**Results for crystals that contain silicon: density of states near the Fermi level and Fermi velocity**

For 12 crystals that contain silicon, density of states near the Fermi level and Fermi velocity were calculated with PBE+SOC using FLEUR MaX-R8.1. The results are given below. Prior to these calculations, all structures had been relaxed with PBEsol. The mean atomic mass is not a calculated result. It follows from the chemical formula.

| crystal | DOS within 0.2 eV of the Fermi level (states/eV per atom) | mean atomic mass (u) | mean Fermi velocity (×10⁵ m/s) |
|---|---|---|---|
| ZrHfSiC (P4/mmm) | 0.2 | 77 | 4.08 |
| BaSi2 (CdI2 type) | 0.4 | 64 | 5.70 |
| CaSi2 (CdI2 type) | 0.2 | 32 | 6.48 |
| CoSi2 (fluorite) | 0.3 | 38 | 7.47 |
| TaPtSi2 (P4/mmm) | 0.5 | 108 | 5.07 |
| NiSi2 (fluorite) | 0.3 | 38 | 6.64 |
| NbPtSi2 (Pmmm) | 0.6 | 86 | 4.72 |
| TiPtSi2 (Pmmm) | 0.5 | 75 | 4.31 |
| SrSi2 (CdI2 type) | 0.2 | 48 | 6.23 |
| MgSi2 (CdI2 type) | 0.2 | 27 | 8.80 |
| LiSi2 (CdI2 type) | 0.4 | 21 | 5.55 |
| RuSi2 (fluorite) | 0.7 | 52 | 5.63 |

Crystals with a higher mean atomic mass tend to have a lower Fermi velocity. CoSi2 and LiSi2 do not follow this tendency. CoSi2 has the higher mean atomic mass (38 u against 21 u), but its Fermi velocity is higher (7.47 ×10⁵ m/s against 5.55 ×10⁵ m/s). The Fermi velocity ranges from 4.08 ×10⁵ m/s for ZrHfSiC to 8.80 ×10⁵ m/s for MgSi2. Along the series MgSi2 8.80 ×10⁵ m/s, CaSi2 6.48 ×10⁵ m/s, SrSi2 6.23 ×10⁵ m/s, BaSi2 5.70 ×10⁵ m/s, where one element moves down its group, the Fermi velocity falls at each step. Of the crystals listed, 3 contain platinum. Their mean Fermi velocity is 4.70 ×10⁵ m/s, against 6.29 ×10⁵ m/s for the others.